## Crystals of two elements: band gaps

This table collects calculated band gaps for 19 crystals of two elements, obtained with DD-r2SCANH in VASP. The calculations used crystal structures that had been relaxed beforehand with r2SCAN. The mean atomic mass was not calculated with the method above. It follows from the chemical formula.

| crystal | structure | mean atomic mass (u) | band gap (eV) |
|---|---|---|---|
| MgF2 | rutile | 21 | 13.669 |
| BeO | zinc blende | 13 | 10.789 |
| Al2O3 | Cmc2_1 | 20 | 8.627 |
| HfO2 | P4_2/nmc | 70 | 7.101 |
| HfO2 | Pbca | 70 | 6.914 |
| BaO2 | Pa-3 | 56 | 5.711 |
| SnO2 | Fd-3m | 50 | 5.018 |
| BeS | zinc blende | 21 | 4.772 |
| BaC2 | C2/m | 54 | 4.650 |
| MgSe | zinc blende | 52 | 4.472 |
| BeSe | zinc blende | 44 | 4.085 |
| SnO2 | rutile | 50 | 3.708 |
| SiSe2 | C222_1 | 62 | 3.272 |
| ZnSe | wurtzite | 72 | 2.759 |
| Al4C3 | R-3m | 21 | 2.417 |
| AlAs | zinc blende | 51 | 2.295 |
| WO3 | R-3c | 58 | 2.055 |
| BAs | zinc blende | 43 | 1.871 |
| BP | wurtzite | 21 | 1.799 |

The largest band gap belongs to MgF2, at 13.669 eV, while BP has the smallest, at 1.799 eV. No clear connection between the band gap and the mean atomic mass can be seen in this table. Each step down the group in the series BeO 10.789 eV, BeS 4.772 eV, BeSe 4.085 eV leads to a lower band gap.